**Table of density of states near the Fermi level, substitution energy and distance to the site's neighbours for point defects in crystals that contain gold**

The density of states near the Fermi level, substitution energy and distance to the site's neighbours given here for 13 point defects in crystals that contain gold are results of PBEsol calculations run in the unnamed plane-wave code.

| crystal | crystal structure | defect | DOS within 0.4 eV of the Fermi level (states/eV per atom) | substitution energy (eV) | mean distance to neighbours (Å) |
|---|---|---|---|---|---|
| SrAuSi3 | I4mm | Pd-doped, +0.75% biaxial strain in the (001) plane, cell of 45 atoms | 0.27 | -0.763 | 2.429 |
| Sr2AlGa3Au4 | C222 | Ag-doped, cell of 30 atoms | 0.44 | 0.952 | 2.623 |
| ThAl2Au2 | P4/nmm | Cd-doped, cell of 30 atoms | 0.40 | 1.597 | 2.645 |
| AuSnSb | P2_13 | S-doped, cell of 24 atoms | 0.38 | -0.124 | 2.647 |
| Ni4CuAuSn2 | R-3m | Cd-doped, cell of 32 atoms | 0.57 | 0.701 | 2.781 |
| LaNiAuSn2 | Cmme | Bi-doped, cell of 30 atoms | 0.41 | 0.494 | 2.815 |
| In2AuSn2 | C222 | Li-doped, cell of 30 atoms | 0.42 | 0.347 | 2.834 |
| AuSn4 | C2/c | As-doped, cell of 30 atoms | 0.42 | 0.349 | 2.840 |
| Ta3Au | Pm-3n | Pt-doped, cell of 32 atoms | 1.08 | -1.420 | 2.872 |
| Ti3Au | Pm-3n | Hf-doped, cell of 32 atoms | 1.08 | 0.238 | 2.969 |
| Nb3Au2 | I4/mmm | V-doped, cell of 25 atoms | 0.67 | 0.342 | 2.979 |
| Hf2Au | I4/mmm | V-doped, −0.75% biaxial strain in the (001) plane, cell of 27 atoms | 0.57 | 1.288 | 3.007 |
| LaAu | Cmcm | Cu-doped, −0.5% biaxial strain in the (001) plane, cell of 24 atoms | 0.85 | 1.400 | 3.084 |

As a tendency, the density of states near the Fermi level increases with the distance to the site's neighbours. Bi-doped LaNiAuSn2 has a larger distance to the site's neighbours than Ag-doped Sr2AlGa3Au4, 2.815 Å against 2.623 Å. Its density of states near the Fermi level is nevertheless lower, 0.41 states/eV per atom against 0.44 states/eV per atom. Hf-doped Ti3Au and V-doped Nb3Au2 have nearly the same distance to the site's neighbours (2.969 Å and 2.979 Å) but clearly different densities of states near the Fermi level (1.08 states/eV per atom and 0.67 states/eV per atom). All defects are neutral. Their energies refer to atoms exchanged with the pure elements.